For this exercise, the formation energies of 13 crystals of space group Pmc2_1 were calculated with PBEsol, using GPAW, and collected in the table below. The mean atomic mass in the table was not a result of the calculations but followed directly from the formula.

```
crystal,formation energy (eV/atom),mean atomic mass (u)
Mg3FeSi2O8,-2.53,22.4
ZnAlNO,-1.51,30.6
Al2CoCu,-0.33,44.1
CoCuSi2,-0.32,44.7
VWO5,-2.13,45.0
NiPdSi2,-0.59,55.3
VCo4Ge,-0.21,59.9
NiPdGe2,-0.44,77.6
ZnCdSe2,-0.61,83.9
NiPdSn2,-0.41,100.6
ZrPtGe2,-0.56,107.9
PdPtSiSn,-0.55,112.1
TaIr2MoSi2,-0.70,119.6
```

Reading down the column, we found the highest formation energy for VCo4Ge (−0.21 eV/atom) and the lowest formation energy for Mg3FeSi2O8 (−2.53 eV/atom). We found no clear connection between mean atomic mass and formation energy among these crystals. The series NiPdSi2 −0.59 eV/atom, NiPdGe2 −0.44 eV/atom, NiPdSn2 −0.41 eV/atom replaced a single element by the next one down its group, and each replacement raised the formation energy. For the 3 entries that contain oxygen, the mean formation energy came to −2.06 eV/atom, whereas the other entries gave −0.47 eV/atom. A useful comparison was that of CoCuSi2 with VWO5. Their mean atomic masses of 44.7 u and 45.0 u were almost equal, while their formation energies of −0.32 eV/atom and −2.13 eV/atom were not.